Results for crystals of two elements: net spin moment per atom, degree of spin polarisation near the Fermi level and Fermi velocity

Below are net spin moment per atom, degree of spin polarisation near the Fermi level and Fermi velocity for 11 crystals of two elements. These are calculated values, obtained with AM05 in VASP 6.6.1. Relaxation of the structures was done earlier with PBEsol, not with the method used here. The atomic mass column is taken from the formula. It was not calculated.

\begin{tabular}{lrrrrr}
\hline
crystal & structure & mean atomic mass (u) & net moment per atom (μB) & degree of spin polarisation (\%) & mean Fermi velocity (×10⁵ m/s) \\
\hline
CoNi & CsCl type & 58.8 & 1.1 & 80.15 & 2.136 \\
Co3Cu & I4/mmm & 60.1 & 1.2 & 76.14 & 2.347 \\
CoCu & CsCl type & 61.2 & 0.7 & 68.43 & 3.217 \\
CoCu & NiAs type & 61.2 & 0.8 & 65.81 & 3.125 \\
Mn3Ge & Cu3Au type & 59.4 & 1.3 & 61.18 & 1.858 \\
MnFe3 & R-3m & 55.6 & 1.8 & 51.97 & 2.606 \\
Mn3Ga & Cu3Au type & 58.6 & 1.1 & 47.87 & 2.011 \\
MnFe3 & P4/mmm & 55.6 & 1.8 & 41.56 & 2.419 \\
Ni3Ir & Pmm2 & 92.1 & 0.5 & 39.94 & 1.799 \\
GaFe3 & Cu3Au type & 59.3 & 1.7 & 29.58 & 2.810 \\
Fe3Ni & Cu3Au type & 56.6 & 1.8 & 9.43 & 2.495 \\
\hline
\end{tabular}

The Fermi velocity ranges from 1.799 ×10⁵ m/s for Ni3Ir to 3.217 ×10⁵ m/s for CoCu (CsCl type). In this table the net spin moment per atom and the Fermi velocity show no clear relation. Of the crystals listed, 3 contain copper. Their mean Fermi velocity is 2.896 ×10⁵ m/s, against 2.267 ×10⁵ m/s for the others.